For this numerical experiment the electron affinity, minimum direct gap and ionisation energy of 9 films that contain germanium were calculated with HSEsol, using VASP 6.6.1, and the results are collected in the following table. As a preliminary step, the crystal structures had been relaxed with PBEsol, and these structures were then used unchanged.

```json
[
  {"crystal": "Sc2GeTe2Se2(010)", "crystal structure": "Imm2", "film": "8.5 Å", "electron affinity (eV)": 3.9, "minimum direct gap (eV)": 1.402, "ionisation energy (eV)": 5.190},
  {"crystal": "Ca2ZrGeB2P2(100)", "crystal structure": "–", "film": "8 Å, Zr at the surface", "electron affinity (eV)": 3.0, "minimum direct gap (eV)": 0.480, "ionisation energy (eV)": 3.493},
  {"crystal": "Si2Ge3Sn(010)", "crystal structure": "Imm2", "film": "18.2 Å, H-capped", "electron affinity (eV)": 3.5, "minimum direct gap (eV)": 1.022, "ionisation energy (eV)": 4.567},
  {"crystal": "Ge3TeSeS(010)", "crystal structure": "Cm", "film": "4.0 Å", "electron affinity (eV)": 3.8, "minimum direct gap (eV)": 1.594, "ionisation energy (eV)": 5.336},
  {"crystal": "SiGe(110)", "crystal structure": "zinc blende", "film": "7.9 Å, H-capped", "electron affinity (eV)": 3.2, "minimum direct gap (eV)": 1.826, "ionisation energy (eV)": 5.017},
  {"crystal": "SiGeSn(100)", "crystal structure": "C2/m", "film": "12.4 Å, H-capped", "electron affinity (eV)": 3.8, "minimum direct gap (eV)": 1.303, "ionisation energy (eV)": 4.801},
  {"crystal": "Ge15Sb2N18(0001)", "crystal structure": "–", "film": "8 Å, Sb at the surface", "electron affinity (eV)": 4.4, "minimum direct gap (eV)": 1.330, "ionisation energy (eV)": 5.716},
  {"crystal": "Ge2SnSe3(010)", "crystal structure": "Cm", "film": "6.0 Å", "electron affinity (eV)": 3.9, "minimum direct gap (eV)": 1.040, "ionisation energy (eV)": 4.923},
  {"crystal": "TiGe2O6(001)", "crystal structure": "C2", "film": "5.8 Å", "electron affinity (eV)": 4.2, "minimum direct gap (eV)": 4.144, "ionisation energy (eV)": 8.359}
]
```

Of all the crystals listed, Ge15Sb2N18(0001) shows the largest electron affinity (4.4 eV) and Ca2ZrGeB2P2(100) the smallest (3.0 eV). As a rule, though not without exceptions, the crystals with a larger electron affinity are also those with a higher ionisation energy. One pair that departs from this trend is SiGeSn(100) and SiGe(110). Although the electron affinity of SiGeSn(100) is larger (3.8 eV compared with 3.2 eV), its ionisation energy of 4.801 eV is lower than the 5.017 eV found for SiGe(110).